For 14 crystals that contain silicon, the band gap and effective electron mass were calculated at the PBE+D3(BJ) level in GPAW 26.7.0. The results are tabulated below. The structures were not relaxed in these runs. They had been relaxed earlier with PBE. The mean atomic mass was not a result of the calculations. It followed from the chemical formula.

| crystal | mean atomic mass (u) | band gap (eV) | electron mass (mₑ) |
|---|---|---|---|
| SnSiO4 (Cc) | 35.1 | 2.80 | 0.75 |
| SnSiO4 (C2) | 35.1 | 2.88 | 0.66 |
| SiGeO4 (C2) | 27.5 | 4.19 | 0.59 |
| Si2GeO6 (C2) | 25.0 | 4.60 | 0.54 |
| SiO2 (P3_221) | 20.0 | 5.78 | 0.51 |
| SiGeN2O (Cc) | 28.9 | 3.64 | 0.43 |
| Si3GeO8 (C2/m) | 23.7 | 3.55 | 0.42 |
| SiGe3N4O2 (P1) | 33.4 | 3.09 | 0.39 |
| MgSiO3 (R32) | 20.1 | 4.86 | 0.38 |
| CdSi2SnO7 (C2) | 36.3 | 2.61 | 0.36 |
| ZnSiO3 (R32) | 28.3 | 2.99 | 0.31 |
| Be2SiGeAs4 (I-4) | 52.3 | 0.61 | 0.30 |
| CdSiGeSnO7 (P1) | 40.3 | 2.12 | 0.29 |
| SiGePbN4 (Pm) | 52.0 | 0.49 | 0.25 |

The band gap ranged from 0.49 eV for SiGePbN4 to 5.78 eV for SiO2. Crystals with a higher mean atomic mass generally had a smaller band gap. Against the tendency, SiGeO4 shows a higher mean atomic mass than Si3GeO8 (27.5 u vs. 23.7 u), while its band gap is larger (4.19 eV vs. 3.55 eV). The results said nothing about whether all of these crystals could be made. Several were purely hypothetical.